# Volume per atom and formation energy computed for crystals that contain thorium

The table lists 13 crystals that contain thorium with their volume per atom and formation energy. Every value comes from my r2SCAN+SOC calculations in the unnamed plane-wave code.

```json
[
  {"crystal": "Th4AsP3Te4 (I-42m)", "volume per atom (Å³)": 26.889, "formation energy (eV/atom)": -1.34},
  {"crystal": "ThSbTe (P4/nmm)", "volume per atom (Å³)": 30.276, "formation energy (eV/atom)": -1.21},
  {"crystal": "ThPt3 (P6_3/mmc)", "volume per atom (Å³)": 18.755, "formation energy (eV/atom)": -1.11},
  {"crystal": "Th2GaH4 (I4/mcm)", "volume per atom (Å³)": 13.259, "formation energy (eV/atom)": -0.59},
  {"crystal": "Th3Pb2 (P4/mbm)", "volume per atom (Å³)": 31.596, "formation energy (eV/atom)": -0.46},
  {"crystal": "ThAl3 (P6_3/mmc)", "volume per atom (Å³)": 21.184, "formation energy (eV/atom)": -0.44},
  {"crystal": "ThSn3 (Cu3Au type)", "volume per atom (Å³)": 26.712, "formation energy (eV/atom)": -0.42},
  {"crystal": "ThCu2Sn2 (P4/nmm)", "volume per atom (Å³)": 20.759, "formation energy (eV/atom)": -0.37},
  {"crystal": "ThPb3 (Cu3Au type)", "volume per atom (Å³)": 29.211, "formation energy (eV/atom)": -0.37},
  {"crystal": "ThCu2Pb2 (P4/nmm)", "volume per atom (Å³)": 22.079, "formation energy (eV/atom)": -0.13},
  {"crystal": "ThGa12 (Fm-3m)", "volume per atom (Å³)": 22.002, "formation energy (eV/atom)": 0.03},
  {"crystal": "ThGa2C (R-3m)", "volume per atom (Å³)": 19.238, "formation energy (eV/atom)": 0.03},
  {"crystal": "ThSi2 (fluorite)", "volume per atom (Å³)": 26.304, "formation energy (eV/atom)": 0.24}
]
```

The formation energy ranges from −1.34 eV/atom for Th4AsP3Te4 up to 0.24 eV/atom for ThSi2. There is no pattern I can make out linking formation energy to volume per atom for these crystals.